The table collects calculated longitudinal speed of sound, Poisson's ratio and estimated Vickers hardness for 15 crystals that contain boron. The method was PET-MAD-S 1.6, and the program UPET. Note the difference in kind: the mean atomic mass comes from the formula, not from the calculations. Whether all of these crystals can be made is not something calculations of this sort can settle. Some of them exist only on paper.

<table>
<tr><th>crystal</th><th>longitudinal speed of sound (km/s)</th><th>Poisson's ratio</th><th>estimated Vickers hardness (GPa)</th><th>mean atomic mass (u)</th></tr>
<tr><td>InBSbAs (R3m)</td><td>4.577</td><td>0.239</td><td>6.3</td><td>80.58</td></tr>
<tr><td>InBAsP (R3m)</td><td>4.997</td><td>0.285</td><td>5.7</td><td>57.88</td></tr>
<tr><td>Al2GaBAs4 (P-42m)</td><td>5.803</td><td>0.222</td><td>8.1</td><td>54.27</td></tr>
<tr><td>Al2Ga2B3As7 (I-4m2)</td><td>5.973</td><td>0.210</td><td>9.4</td><td>53.59</td></tr>
<tr><td>Ga2BP3 (Cmc2_1)</td><td>7.047</td><td>0.209</td><td>11.0</td><td>40.53</td></tr>
<tr><td>B4Sb2AsP (P-42m)</td><td>7.049</td><td>0.173</td><td>15.9</td><td>49.08</td></tr>
<tr><td>AlInB2P4 (Amm2)</td><td>7.371</td><td>0.233</td><td>10.2</td><td>35.91</td></tr>
<tr><td>AlB3SbP3 (Amm2)</td><td>7.690</td><td>0.231</td><td>11.7</td><td>34.26</td></tr>
<tr><td>GaBP2 (Cm)</td><td>7.764</td><td>0.199</td><td>13.1</td><td>35.62</td></tr>
<tr><td>AlGaBN3 (P3m1)</td><td>9.044</td><td>0.308</td><td>15.3</td><td>24.92</td></tr>
<tr><td>GaB3P4 (Cm)</td><td>9.100</td><td>0.183</td><td>16.8</td><td>28.26</td></tr>
<tr><td>Al2GaBN4 (Fmm2)</td><td>9.611</td><td>0.262</td><td>18.9</td><td>23.82</td></tr>
<tr><td>Ga2B3N5 (Cm)</td><td>10.443</td><td>0.214</td><td>30.8</td><td>24.19</td></tr>
<tr><td>B6P5N (P31m)</td><td>11.717</td><td>0.142</td><td>26.3</td><td>19.48</td></tr>
<tr><td>AlB2N3 (I-4m2)</td><td>13.230</td><td>0.192</td><td>34.7</td><td>15.10</td></tr>
</table>

As a rule, though not always, the crystals whose mean atomic mass is higher are those whose longitudinal speed of sound is lower. An exception is B4Sb2AsP: its mean atomic mass is higher than that of Ga2BP3 (49.08 u against 40.53 u), yet its longitudinal speed of sound is higher (7.049 km/s against 7.047 km/s).